Calculated effective electron mass, band gap and mean nearest-neighbour distance of crystals of space group Cmmm that contain oxygen

For 8 crystals of space group Cmmm that contain oxygen, we calculated the effective electron mass, band gap and mean nearest-neighbour distance with PBEsol, using the unnamed plane-wave code, and gathered the results in the table.

| crystal | electron mass (mₑ) | band gap (eV) | mean nearest-neighbour distance (Å) |
|---|---|---|---|
| SnSiO4 | 0.27 | 2.1 | 1.84 |
| HfSnO4 | 0.33 | 2.3 | 2.07 |
| Si3GeO8 | 0.42 | 3.9 | 1.78 |
| Ba3Ti2SnO9 | 2.25 | 2.4 | 2.14 |
| Ba2CaSn3O9 | 0.18 | 1.1 | 2.20 |
| La4TeSO4 | 0.66 | 2.3 | 2.57 |
| HfGeO4 | 0.34 | 1.6 | 1.94 |
| Ba2CaHf3O9 | 0.47 | 3.6 | 2.22 |

Here band gap and effective electron mass go hand in hand. Where the band gap is larger, the effective electron mass is usually larger too. Not every crystal fits. Si3GeO8 has a band gap of 3.9 eV and Ba3Ti2SnO9 one of 2.4 eV, so the band gap of Si3GeO8 is larger. Yet the effective electron mass of Si3GeO8 is smaller: 0.42 mₑ against 2.25 mₑ. Of all the crystals here, Ba3Ti2SnO9 has the largest effective electron mass (2.25 mₑ) and Ba2CaSn3O9 the smallest (0.18 mₑ).

Keep in mind that PBEsol tends to give band gaps smaller than those found in measurements.